Band gap, electron affinity and ionisation energy in films that contain aluminium

The band gap, electron affinity and ionisation energy shown here were calculated for 8 films that contain aluminium with GPAW 26.7.0 at the RPBE level. All structures were taken from an earlier relaxation with PBEsol.

```
crystal	crystal structure	film	band gap (eV)	electron affinity (eV)	ionisation energy (eV)
Al2O3(0001)	R-3c	17.4 Å	4.873	1.513	6.4
Al3InO6(100)	–	12 Å, In at the surface	3.234	3.107	6.3
GaAlN2(11-20)	P3m1	7.9 Å	2.262	3.299	5.6
ScAlIn2N4(11-20)	–	7 Å, Al at the surface	1.495	3.932	5.4
AlAs(11-20)	wurtzite	6.0 Å	1.021	4.220	5.2
AlGa2AsP2(11-20)	P3m1	7.8 Å	1.250	3.948	5.2
AlGa3As2P2(010)	Cm	7.9 Å	1.219	3.880	5.1
ScAlN2(001)	I4_1/amd	8.4 Å	1.390	2.243	3.6
```

In general, the ionisation energy increases with the band gap, though not in every case. The trend does not always hold. ScAlN2(001) has a larger band gap than AlAs(11-20) (1.390 eV against 1.021 eV), yet its ionisation energy is lower: 3.6 eV compared with 5.2 eV. Al2O3(0001) has the largest band gap in the table (4.873 eV), and AlAs(11-20) has the smallest band gap (1.021 eV). Splitting the table by whether the crystals contain arsenic gives a mean band gap of 1.163 eV for those 3 and 2.651 eV for the others.